The table lists the formation energy, volume per atom, shear modulus and density of 12 crystals of space group Cm. All values were calculated with PET-OMAD-S in UPET.

```
crystal        formation energy (eV/atom)  volume per atom (Å³)  shear modulus (GPa)  density (g/cm³)
Ta3W3C5                           -0.3186                 11.17               173.43            15.60
Sc4InB2N7                         -1.0980                 11.36                68.93             4.33
Zr2HfN3                           -1.9310                 11.60               145.85             9.61
PtW2Si3                           -0.2257                 14.01                72.61            12.78
Al3In2Sb2N3                       -0.2062                 18.36                34.14             5.39
Al2Ga3BP6                         -0.3870                 18.51                51.84             3.44
Si11Sn                             0.0455                 21.03                44.12             2.81
Al2Ga2SbAsP2                      -0.3282                 22.81                35.74             4.11
Al3Ga2Sb2As2P                     -0.2617                 24.53                32.22             4.37
Mg4TeS3                           -1.2358                 24.91                14.98             2.68
LaY3Pt4Bi4                        -1.0433                 25.17                42.64            11.12
In2IBr                            -0.6299                 32.56                 8.92             5.56
```

The volume per atom tends to fall as the shear modulus rises. It is mostly smaller where the shear modulus is higher. Check Si11Sn and Al3In2Sb2N3 for yourself. Si11Sn has the higher shear modulus (44.12 GPa, against 34.14 GPa for Al3In2Sb2N3), yet its volume per atom (21.03 Å³) is larger than that of Al3In2Sb2N3 (18.36 Å³). The shear modulus is highest for Ta3W3C5 and lowest for In2IBr. The values are 173.43 GPa and 8.92 GPa.